The values below were calculated, not measured. They cover band gap, effective hole mass and mean nearest-neighbour distance for 12 crystals of space group Imm2 and were obtained with LDA in VASP.

<table>
<tr><th>crystal</th><th>band gap (eV)</th><th>hole mass (mₑ)</th><th>mean nearest-neighbour distance (Å)</th></tr>
<tr><td>Al2GaSb2As</td><td>0.5</td><td>0.12</td><td>2.51</td></tr>
<tr><td>Hg4PbSe5</td><td>0.5</td><td>1.88</td><td>2.66</td></tr>
<tr><td>ZnCdHgS3</td><td>0.6</td><td>0.19</td><td>2.41</td></tr>
<tr><td>SrCaPb2O6</td><td>0.6</td><td>0.96</td><td>2.19</td></tr>
<tr><td>Al4GaAs5</td><td>1.3</td><td>0.21</td><td>2.44</td></tr>
<tr><td>Ta3N5</td><td>1.3</td><td>0.48</td><td>2.01</td></tr>
<tr><td>Al3AsP2</td><td>1.3</td><td>0.31</td><td>2.37</td></tr>
<tr><td>Al4GaP5</td><td>1.4</td><td>0.32</td><td>2.35</td></tr>
<tr><td>MgZn2Se3</td><td>1.6</td><td>0.29</td><td>2.44</td></tr>
<tr><td>MgZn2S3</td><td>2.5</td><td>0.44</td><td>2.32</td></tr>
<tr><td>LaScAl2O6</td><td>3.7</td><td>1.08</td><td>1.94</td></tr>
<tr><td>LaLuAl2O6</td><td>4.4</td><td>0.98</td><td>1.95</td></tr>
</table>

On the whole, a larger band gap went with a smaller mean nearest-neighbour distance in this table. MgZn2Se3 and SrCaPb2O6 did not fit the tendency. MgZn2Se3 had the larger band gap, 1.6 eV against 0.6 eV, and still the larger mean nearest-neighbour distance, 2.44 Å against 2.19 Å. The 3 crystals that contain oxygen had a mean band gap of 2.9 eV, the others one of 1.2 eV. LDA band gaps tend to be smaller than the measured ones. The calculations did not settle whether all of these crystals can be made, and some have never been made.